For 12 films with (110) faces, the mean nearest-neighbour distance and band gap below were calculated with PBE+D3(BJ) in CP2K.

```
crystal        crystal structure                     film  mean nearest-neighbour distance (Å)  band gap (eV)
Al(110)                      fcc                    7.1 Å                                2.773           0.00
Ca(110)                      fcc                   17.4 Å                                3.857           0.00
Ga5Sb2P3(110)                  –  10 Å, Sb at the surface                                2.382           0.00
CdSnS2(110)               P4/mmm                   11.1 Å                                2.680           0.00
InP(110)             zinc blende                    6.3 Å                                2.553           0.72
Ga5As2P3(110)                  –  10 Å, As at the surface                                2.356           0.80
InAs(110)            zinc blende                    8.6 Å                                2.649           0.81
Hg2TeSe(110)              Pmc2_1                    3.9 Å                                2.683           0.98
GaP(110)                       –   10 Å, P at the surface                                2.343           0.99
ZnCdTe2(110)               I-42d                    4.5 Å                                2.656           2.30
RbKIBr(110)               P4/mmm                    7.1 Å                                3.438           4.14
LiCl(110)              rock salt                    7.2 Å                                2.385           5.12
```

The mean nearest-neighbour distance is largest for Ca(110) (3.857 Å) and smallest for GaP(110) (2.343 Å). Band gap and mean nearest-neighbour distance show no clear relation in this table.